## Calculated values of formation energy, density and lattice parameter a across crystals of space group Pmmm that contain phosphorus

Using PBE as implemented in SIESTA, we computed the formation energy, density and lattice parameter a of 6 crystals of space group Pmmm that contain phosphorus. The table below summarizes these values. The mean atomic mass in the table is not a calculated result, but follows directly from the chemical formula. PBE usually gives volumes slightly larger than measured ones, and so densities that are slightly too low.

```
crystal	formation energy (eV/atom)	mean atomic mass (u)	density (g/cm³)	a (Å)
Sr2Tl2PN	-0.19	104.8	5.92	4.61
LiLaPbP2	-0.72	83.0	6.10	4.11
CsNaCd8P6	-0.16	77.6	5.00	4.45
LiLaSnP2	-0.75	65.3	5.00	4.11
LiLaCdP2	-0.78	64.0	5.24	4.05
LiLaGeP2	-0.75	56.1	4.66	4.02
```

The values of the lattice parameter a span from 4.02 Å, found for LiLaGeP2, to 4.61 Å, found for Sr2Tl2PN. In general, the mean atomic mass is higher where the lattice parameter a is larger, although the trend is not strict. The trend does not hold for CsNaCd8P6 and LiLaPbP2. Although the lattice parameter a of CsNaCd8P6, 4.45 Å, is larger than that of LiLaPbP2, 4.11 Å, its mean atomic mass is lower, at 77.6 u against 83.0 u.